# Results for crystals of four elements: volume per atom, density of states near the Fermi level, density and band gap

For 7 crystals of four elements, the table gives the volume per atom, density of states near the Fermi level, density and band gap as calculated with r2SCAN in the unnamed plane-wave code.

```
crystal    structure  volume per atom (Å³)  DOS within 0.2 eV of the Fermi level (states/eV per atom)  density (g/cm³)  band gap (eV)
Hf2V2WMo        C2/m                  17.0                                                       1.10           12.006            0.0
Sr2ZrTaO6       I4/m                  13.5                                                       0.22            6.681            0.0
Nb6AlSnC2      Fm-3m                  16.1                                                       1.43            7.491            0.0
SrCaCu2P2      P-3m1                  19.5                                                       0.09            4.502            0.0
Li5TiAs2N     P4/mmm                  13.7                                                       0.11            3.318            0.0
Ti6ZnAlC2     P4/mmm                  14.4                                                       0.57            4.662            0.0
NbGaRhRu        P4mm                  14.7                                                       0.64           10.382            0.0
```

Of the crystals in the table, Hf2V2WMo has the highest density, 12.006 g/cm³, and Li5TiAs2N the lowest density, 3.318 g/cm³. The density of states near the Fermi level and the density mostly rise together: crystals with a higher density of states near the Fermi level usually show a higher density. Compare Nb6AlSnC2 and Hf2V2WMo: the first has the higher density of states near the Fermi level, 1.43 states/eV per atom against 1.10 states/eV per atom, but its density is lower, 7.491 g/cm³ against 12.006 g/cm³.